Calculated maximum shift of a host atom, defect formation energy and outward shift of the neighbours of point defects in crystals that contain selenium

Calculated values of maximum shift of a host atom, defect formation energy and outward shift of the neighbours for 8 point defects in crystals that contain selenium follow. Method: MACE-MPA-0. Program: MACE 0.3.16.

```
crystal     crystal structure                                                                   defect  max. shift of a host atom (Å)  defect formation energy (eV)  mean outward shift of neighbours (Å)
Ga4TeSeS2                   –                               Te-on-Se antisite, sheet, cell of 32 atoms                          0.072                           0.6                                  0.05
ZnHgSiSe4                 I-4                                             Hg vacancy, cell of 34 atoms                          0.416                           0.8                                 −0.33
Hg6Te3Se2S               P3m1                        Hg-on-Se antisite (site 2 of 2), cell of 36 atoms                          0.350                           1.3                                  0.24
Sb4Te3Se3                   –                        Sb vacancy (site 1 of 4), sheet, cell of 19 atoms                          2.567                           1.4                                 −0.49
Hg2SeS                   P3m1  Se vacancy, −0.75% biaxial strain in the (0001) plane, cell of 35 atoms                          0.502                           1.6                                  0.48
Al4TeSeS2                   –                                      Se vacancy, sheet, cell of 31 atoms                          0.400                           3.2                                 −0.33
Y2TeSe                   R-3m                                             Te vacancy, cell of 27 atoms                          0.174                           3.4                                 −0.16
ZrSe2                  P2_1/c                                             Zr vacancy, cell of 23 atoms                          0.805                           5.0                                  0.08
```

- The largest outward shift of the neighbours belongs to the Se vacancy in Hg2SeS (0.48 Å), the smallest outward shift of the neighbours to the Sb vacancy in Sb4Te3Se3 (−0.49 Å).
- Knowing the outward shift of the neighbours says little here about the maximum shift of a host atom.
- The outward shift of the neighbours averages 0.11 Å among the 4 crystals that contain sulfur and −0.23 Å among the others.

Each defect is neutral, and its energy is for exchange of atoms with the pure elements.